I used FLEUR MaX-R8.1 with PW91 to calculate the minimum direct gap and effective electron mass for 11 crystals that contain barium. The table gives the values I obtained. The crystal structures used here had already been relaxed with PBEsol.

```json
[
  {"crystal": "Ba2TiPbO6 (Fm-3m)", "minimum direct gap (eV)": 1.6, "electron mass (mₑ)": 0.4},
  {"crystal": "BaSnNCl (R3m)", "minimum direct gap (eV)": 1.6, "electron mass (mₑ)": 0.4},
  {"crystal": "Ba3TeO2 (I4/mmm)", "minimum direct gap (eV)": 1.5, "electron mass (mₑ)": 0.3},
  {"crystal": "Ba3SO2 (I4/mmm)", "minimum direct gap (eV)": 1.9, "electron mass (mₑ)": 0.5},
  {"crystal": "BaNa4S2Cl2 (P4/mmm)", "minimum direct gap (eV)": 2.5, "electron mass (mₑ)": 0.4},
  {"crystal": "Ba2TiPbO6 (P4/mmm)", "minimum direct gap (eV)": 1.2, "electron mass (mₑ)": 0.3},
  {"crystal": "BaNa4S2Br2 (P4/mmm)", "minimum direct gap (eV)": 2.3, "electron mass (mₑ)": 0.3},
  {"crystal": "Ba3SeO2 (I4/mmm)", "minimum direct gap (eV)": 1.8, "electron mass (mₑ)": 0.4},
  {"crystal": "BaSrF4 (R-3m)", "minimum direct gap (eV)": 7.0, "electron mass (mₑ)": 0.5},
  {"crystal": "BaSrHf2O6 (P4/mmm)", "minimum direct gap (eV)": 3.9, "electron mass (mₑ)": 0.5},
  {"crystal": "Ba2LaSbO6 (C2/m)", "minimum direct gap (eV)": 4.1, "electron mass (mₑ)": 0.6}
]
```

- The minimum direct gap ranges from 1.2 eV for Ba2TiPbO6 (P4/mmm) to 7.0 eV for BaSrF4.
- As far as I can see, the effective electron mass tends to be larger where the minimum direct gap is larger, with some exceptions.
- For BaNa4S2Br2 and Ba2TiPbO6 (Fm-3m), the relation is reversed. The minimum direct gap of BaNa4S2Br2 is larger (2.3 eV against 1.6 eV), but its effective electron mass is smaller (0.3 mₑ against 0.4 mₑ).
- For Ba3SO2 1.9 eV, Ba3SeO2 1.8 eV, Ba3TeO2 1.5 eV, where only one element changes down a group, I found that the minimum direct gap goes down with each step.